The table gives mean nearest-neighbour distance and band gap of 10 crystals that contain germanium. These are calculated values, obtained with MS0 in VASP.

| crystal | structure | mean nearest-neighbour distance (Å) | band gap (eV) |
|---|---|---|---|
| TiGeO4 | I-4m2 | 1.89 | 3.0 |
| Ca2SiGeO6 | Fm-3m | 1.96 | 2.7 |
| GeSiC2 | P3m1 | 1.91 | 2.1 |
| Sr2SiGeO6 | Fm-3m | 2.00 | 1.7 |
| Ba2SiGeO6 | Fm-3m | 2.06 | 0.4 |
| GeSnSeS | R3m | 2.70 | 0.4 |
| HfTiGe | P4/nmm | 2.64 | 0.0 |
| TiVGe | P4/nmm | 2.56 | 0.0 |
| ZrTiGe | P4/nmm | 2.64 | 0.0 |
| MgCdGe | half-Heusler | 2.78 | 0.0 |

The mean nearest-neighbour distance ranges from 1.89 Å for TiGeO4 to 2.78 Å for MgCdGe. Sorting by band gap roughly reverses the order by mean nearest-neighbour distance. A larger band gap mostly means a smaller mean nearest-neighbour distance. The trend fails for GeSnSeS and TiVGe. Of the two, GeSnSeS has the larger band gap, at 0.4 eV against 0.0 eV. Yet its mean nearest-neighbour distance of 2.70 Å is larger than the 2.56 Å of TiVGe. The series Ca2SiGeO6 1.96 Å, Sr2SiGeO6 2.00 Å, Ba2SiGeO6 2.06 Å replaces one element by the next one down its group. Each step raises the mean nearest-neighbour distance. These calculations do not show whether all of these crystals can be made. Some exist only on paper.